The table lists the volume per atom and density of 10 crystals that contain potassium, calculated with PET-OMAD-S in UPET 0.3.1.

| crystal | structure | volume per atom (Å³) | density (g/cm³) |
|---|---|---|---|
| KAlSiO4 | P6_3 | 14.465 | 2.59 |
| KW3 | Fm-3m | 17.138 | 14.31 |
| KRh2P2 | I4/mmm | 19.413 | 5.25 |
| K4H3F | Pm-3m | 20.873 | 1.77 |
| K4BrF3 | Pm-3m | 24.494 | 2.49 |
| K2NaGaP2 | Ibam | 25.012 | 2.58 |
| K6ZnS4 | P6_3mc | 28.008 | 2.31 |
| KNaAl2Te4 | I422 | 29.587 | 4.39 |
| CsKNa2Se2 | P-4m2 | 35.107 | 2.96 |
| RbK2BiCl6 | Fm-3m | 37.249 | 2.61 |

Comparing the volume per atom with the density, no clear pattern appears in these data. Density follows from two numbers, the mean atomic mass and the volume per atom. Their ratio, in u per Å³, times 1.6605 gives g/cm³.